## Elastic constant C12, volume per atom and elastic constant C11 of crystals of four elements

We calculated the elastic constant C12, volume per atom and elastic constant C11 of 9 crystals of four elements with PET-OMat-S in UPET. The table gives the values. Unlike the other columns, the mean atomic mass did not come from the calculations. It followed directly from the formula.

```
crystal       structure  C12 (GPa)  volume per atom (Å³)  mean atomic mass (u)  C11 (GPa)
CuAgAuSn          F-43m      89.71                  18.1                 121.8      73.76
In3Co3Ni2Pd4       P3m1     136.08                  14.9                  88.7     198.31
Al2CuAsTe2        I-4m2      25.84                  26.4                  74.6     100.62
NbAlCuRh           P4mm      95.29                  14.5                  71.6     272.76
HfV2WN4            P3m1     136.62                   9.9                  65.0     569.69
Ba2TiTaO6        P4/mmm      95.97                  13.7                  59.9     309.85
Ca6BiSbN2         Fm-3m      23.81                  23.5                  59.9     115.97
ScGaIn2O6         P-6m2     141.80                  12.6                  44.0     246.44
YAl2GaN4          P-42m     122.72                  12.7                  33.6     211.86
```

In this set, the elastic constant C12 was highest for ScGaIn2O6, with 141.80 GPa, and lowest for Ca6BiSbN2, with 23.81 GPa. On the whole, the volume per atom was smaller where the elastic constant C12 was higher, although the tendency was not strict. The tendency did not hold for In3Co3Ni2Pd4 and Ba2TiTaO6. Although the elastic constant C12 of In3Co3Ni2Pd4 was higher (136.08 GPa, compared with 95.97 GPa), its volume per atom came out larger (14.9 Å³, compared with 13.7 Å³). We compared the 3 crystals that contain copper with the rest: their mean elastic constant C12 was 70.28 GPa, compared with 109.50 GPa for the others.